The workflow computed substitution energy, distance to the site's neighbours and gap between filled and empty levels for 11 tin-doped crystals that contain silicon. It used r2SCAN as the method and VASP as the program. The results are collected in the following table.

```json
[
  {"crystal": "SiGe", "crystal structure": "R-3m", "defect": "Sn-doped, cell of 32 atoms", "substitution energy (eV)": 0.518, "mean distance to neighbours (Å)": 2.5491, "gap between filled and empty levels (eV)": 0.43},
  {"crystal": "CrSi2", "crystal structure": "P6_422", "defect": "Sn-doped, cell of 27 atoms", "substitution energy (eV)": 2.793, "mean distance to neighbours (Å)": 2.6047, "gap between filled and empty levels (eV)": 0.47},
  {"crystal": "SiO2", "crystal structure": "P3_221", "defect": "Sn-doped, cell of 27 atoms", "substitution energy (eV)": 5.050, "mean distance to neighbours (Å)": 1.9225, "gap between filled and empty levels (eV)": 4.88},
  {"crystal": "Si7Ge", "crystal structure": "P3m1", "defect": "Sn-doped, cell of 32 atoms", "substitution energy (eV)": 0.721, "mean distance to neighbours (Å)": 2.5080, "gap between filled and empty levels (eV)": 0.52},
  {"crystal": "SiGe3", "crystal structure": "P3m1", "defect": "Sn-doped, cell of 36 atoms", "substitution energy (eV)": 0.354, "mean distance to neighbours (Å)": 2.5775, "gap between filled and empty levels (eV)": 0.25},
  {"crystal": "Mg2Si", "crystal structure": "antifluorite", "defect": "Sn-doped, cell of 48 atoms", "substitution energy (eV)": 0.017, "mean distance to neighbours (Å)": 2.8448, "gap between filled and empty levels (eV)": 0.38},
  {"crystal": "Be2SiGeP4", "crystal structure": "I-4", "defect": "Sn-doped, cell of 32 atoms", "substitution energy (eV)": 2.507, "mean distance to neighbours (Å)": 2.4720, "gap between filled and empty levels (eV)": 0.00},
  {"crystal": "SrSiO3", "crystal structure": "cubic perovskite", "defect": "Sn-doped, cell of 40 atoms", "substitution energy (eV)": 3.016, "mean distance to neighbours (Å)": 2.0032, "gap between filled and empty levels (eV)": 3.22},
  {"crystal": "MoSi2", "crystal structure": "P6_222", "defect": "Sn-doped, cell of 27 atoms", "substitution energy (eV)": 7.137, "mean distance to neighbours (Å)": 2.7464, "gap between filled and empty levels (eV)": 0.00},
  {"crystal": "HfSiO4", "crystal structure": "I4_1/amd", "defect": "Sn-doped, cell of 36 atoms", "substitution energy (eV)": 7.122, "mean distance to neighbours (Å)": 2.1925, "gap between filled and empty levels (eV)": 4.09},
  {"crystal": "MgSiN2", "crystal structure": "Pna2_1", "defect": "Sn-doped, cell of 32 atoms", "substitution energy (eV)": 4.208, "mean distance to neighbours (Å)": 2.0199, "gap between filled and empty levels (eV)": 4.06}
]
```

Sorting by distance to the site's neighbours gives a rough picture of the gap between filled and empty levels. Crystals with a larger distance to the site's neighbours mostly have a smaller gap between filled and empty levels. The tendency does not hold for every pair. For Sn-doped CrSi2, the distance to the site's neighbours is larger than for Sn-doped Be2SiGeP4 (2.6047 Å and 2.4720 Å), but the gap between filled and empty levels is larger (0.47 eV and 0.00 eV). A further exception concerns Sn-doped HfSiO4 and Sn-doped SrSiO3. Of the two, Sn-doped HfSiO4 has the larger distance to the site's neighbours: 2.1925 Å compared with 2.0032 Å. Yet the gap between filled and empty levels of Sn-doped HfSiO4 is larger than that of Sn-doped SrSiO3: 4.09 eV compared with 3.22 eV. Each defect is neutral. Its energy is computed for exchange of atoms with the pure elements.